**Calculated values for crystals of three elements: Debye temperature, basal-plane thermal expansion coefficient at 300 K and elastic constant C13**

Each of the 9 crystals of three elements in the table has been treated with PBEsol in Quantum ESPRESSO, and the Debye temperature, basal-plane thermal expansion coefficient at 300 K and elastic constant C13 given there are the results of these calculations.

```
crystal           elastic Debye temperature (K)  basal-plane thermal expansion coefficient at 300 K (×10⁻⁶/K)  C13 (GPa)
CaCd2Sb2 (P-3m1)                            202                                                          13.0      26.01
Ca2AsI (R-3m)                               247                                                          17.0      19.22
PbSnS2 (R-3m)                               258                                                          22.4      47.06
CaCN2 (R-3m)                                402                                                          13.5      56.79
KNbS2 (P6_3/mmc)                            426                                                           8.0      35.87
KNbO3 (R3m)                                 450                                                           4.1      74.77
ZrHfC2 (P4/mmm)                             610                                                           5.4     106.27
Sc3InN4 (I4/mmm)                            733                                                           8.6     122.50
B2AsN (P-4m2)                               936                                                           6.4     105.67
```

No crystal in the table exceeds B2AsN in Debye temperature (936 K), and none falls below CaCd2Sb2 (202 K). Crystals with a higher elastic constant C13 tend to have a higher Debye temperature as well. The tendency is not without exceptions. Thus CaCd2Sb2 has a higher elastic constant C13 than Ca2AsI (26.01 GPa against 19.22 GPa), yet its Debye temperature is lower: 202 K compared with 247 K.